**Results for the band gaps of crystals of space group I-4m2**

We calculated the band gaps of 10 crystals of space group I-4m2 with GLLB-SC, using GPAW 26.7.0, and collected the results in the table below. Prior to these calculations, the structures were relaxed with r2SCAN. The mean atomic mass was not a result of the calculations but followed from the chemical formula.

| crystal | band gap (eV) | mean atomic mass (u) |
|---|---|---|
| AlIn2As3 | 0.9 | 80 |
| Al2InSb3 | 1.5 | 89 |
| Ga3As2P | 1.6 | 65 |
| Al2GaAs3 | 2.2 | 58 |
| Al2InAs2P | 2.3 | 58 |
| GeSnO4 | 3.4 | 43 |
| MgScS2I | 4.0 | 52 |
| ZrBN2Cl | 4.8 | 33 |
| Y2VPO8 | 5.0 | 32 |
| Li2MgZrO4 | 6.1 | 24 |

The largest band gap in the table was found for Li2MgZrO4, at 6.1 eV, and the smallest for AlIn2As3, at 0.9 eV. The band gap tended to fall as the mean atomic mass rose.

Against this tendency, the mean atomic mass of Al2InSb3 (89 u) exceeded that of AlIn2As3 (80 u), while the band gap of Al2InSb3, at 1.5 eV, was larger than that of AlIn2As3, at 0.9 eV. Averaged over the 4 crystals that contain aluminium, the band gap was 1.7 eV. The remaining crystals averaged 4.2 eV.